How crystals that contain barium compare in elastic constant C11 and Debye temperature

Here are 6 crystals that contain barium with their elastic constant C11 and Debye temperature. Every value comes from a PBE+SOC calculation run in SIESTA.

| crystal | structure | C11 (GPa) | elastic Debye temperature (K) |
|---|---|---|---|
| BaTiO3 | cubic perovskite | 288.2 | 607.4 |
| BaZrO3 | cubic perovskite | 294.9 | 527.0 |
| BaSnO3 | cubic perovskite | 249.7 | 489.2 |
| BaO | rock salt | 125.9 | 308.4 |
| BaS | rock salt | 94.1 | 250.2 |
| BaSe | rock salt | 85.3 | 212.6 |

No crystal in the table exceeds the Debye temperature of BaTiO3, at 607.4 K, and none falls below that of BaSe, at 212.6 K. The Debye temperature generally follows the elastic constant C11. Crystals with a higher elastic constant C11 mostly show a higher Debye temperature, even if not all of them do. Not every crystal fits. BaZrO3 has an elastic constant C11 of 294.9 GPa and BaTiO3 one of 288.2 GPa, so the elastic constant C11 of BaZrO3 is higher. Yet the Debye temperature of BaZrO3 is lower: 527.0 K against 607.4 K.